## Crystals that contain sulfur: mean nearest-neighbour distance, band gap and density

What follows is a table of 11 crystals that contain sulfur. For each, the mean nearest-neighbour distance, band gap and density come from calculations with r2SCAN+rVV10, carried out in VASP 6.6.1.

```
crystal       structure  mean nearest-neighbour distance (Å)  band gap (eV)  density (g/cm³)
La3LuS4           Pm-3m                                2.878           0.00             6.27
TaPtSe2S2          C2/m                                2.473           0.00             7.61
Sn4Te2Se3S2O         Pm                                2.571           0.00             5.68
Co2P2Se3S3           R3                                2.221           0.00             4.49
KRe2S6            Fd-3m                                2.483           0.00             4.43
ReMo3S8            Imm2                                2.394           0.00             5.62
NbMoS4             C2/m                                2.422           0.00             4.66
Sn8Te5S3             Cm                                2.746           0.63             5.85
CrPS4              C2/m                                2.099           1.27             2.90
ZnCdSeS            Pmm2                                2.426           1.43             5.06
Zn4TeS3           P-43m                                2.384           1.66             4.70
```

There is a general tendency in the table for a higher density to go along with a larger mean nearest-neighbour distance. One exception is ReMo3S8. Its density of 5.62 g/cm³ is higher than the 4.43 g/cm³ of KRe2S6, but its mean nearest-neighbour distance, at 2.394 Å, is smaller than that of KRe2S6, at 2.483 Å. No crystal here exceeds TaPtSe2S2 in density, which reaches 7.61 g/cm³, and none falls below CrPS4, at 2.90 g/cm³.